Calculated density, elastic constant C13 and band gap of crystals that contain nitrogen

The table below holds 6 crystals that contain nitrogen. Its columns give the density, elastic constant C13 and band gap. The values come from calculations with PBE+D3(BJ) in the unnamed plane-wave code.

```
crystal   structure  density (g/cm³)  C13 (GPa)  band gap (eV)
MgSiN2          R3m             3.10       61.2           1.62
ZnSiN2          R3m             4.81       91.6           0.72
YGaN2         P-4m2             5.30      115.0           0.44
B4PN3         P-6m2             2.27       -0.8           0.31
AlBPN         P-6m2             2.44       -0.2           0.15
ZrTiTe2N        R3m             7.02       23.1           0.00
```

Of all crystals in the table, YGaN2 has the highest elastic constant C13, at 115.0 GPa. The lowest elastic constant C13 belongs to B4PN3, at -0.8 GPa. The elastic constant C13 and the density tend to go together. A higher elastic constant C13 mostly comes with a higher density. ZnSiN2 and ZrTiTe2N do not fit the tendency. ZnSiN2 has a higher elastic constant C13 (91.6 GPa, against 23.1 GPa for ZrTiTe2N). Its density is lower all the same (4.81 g/cm³, against 7.02 g/cm³).